## Calculated density of states near the Fermi level and substitution energy, gallium-doped crystals

For 16 gallium-doped crystals, the density of states near the Fermi level and substitution energy were calculated with PBE using GPAW. The results are tabulated below.

\begin{tabular}{lrrrr}
\hline
crystal & crystal structure & defect & DOS within 0.4 eV of the Fermi level (states/eV per atom) & substitution energy (eV) \\
\hline
Cu3Pt & Cu3Au type & Ga-doped, cell of 32 atoms & 0.328 & -1.2 \\
Si2GeC & P3m1 & Ga-doped, cell of 36 atoms & 0.174 & -1.2 \\
WGe2 & I4/mmm & Ga-doped, cell of 27 atoms & 0.289 & -0.2 \\
NiPdSiGe & Pmn2\_1 & Ga-doped, cell of 32 atoms & 0.308 & -0.2 \\
Co3S4 & Fd-3m & Ga-doped, cell of 28 atoms & 0.586 & -0.2 \\
MoGe2 & I4/mmm & Ga-doped, cell of 27 atoms & 0.281 & -0.1 \\
CaSiGe & R3m & Ga-doped, cell of 36 atoms & 0.171 & -0.1 \\
Ti6Sn2B & P-62m & Ga-doped, cell of 27 atoms & 0.865 & 0.1 \\
Si5Ge3C2 & R3m & Ga-doped, cell of 30 atoms & 0.154 & 0.1 \\
SiGe6C & P3m1 & Ga-doped, cell of 32 atoms & 0.138 & 0.3 \\
CaMnSi & P4/nmm & Ga-doped, cell of 24 atoms & 0.743 & 0.8 \\
Ta2Si & I4/mcm & Ga-doped, cell of 24 atoms & 0.597 & 1.1 \\
Mg3Au & P6\_3/mmc & Ga-doped, cell of 32 atoms & 0.281 & 1.2 \\
YCuAs2 & P4/nmm & Ga-doped, cell of 32 atoms & 0.280 & 1.3 \\
TaAlB4 & Pmmm & Ga-doped, cell of 24 atoms & 0.201 & 1.8 \\
Al4CuIr & I422 & Ga-doped, cell of 24 atoms & 0.396 & 2.3 \\
\hline
\end{tabular}

The density of states near the Fermi level ranged from 0.138 states/eV per atom for Ga-doped SiGe6C up to 0.865 states/eV per atom for Ga-doped Ti6Sn2B. No clear relation between the density of states near the Fermi level and the substitution energy was seen in this table. The 7 crystals that contain germanium had a mean density of states near the Fermi level of 0.216 states/eV per atom. The others had a mean of 0.475 states/eV per atom. The defect energies were calculated for neutral defects, with atoms exchanged with the pure elements.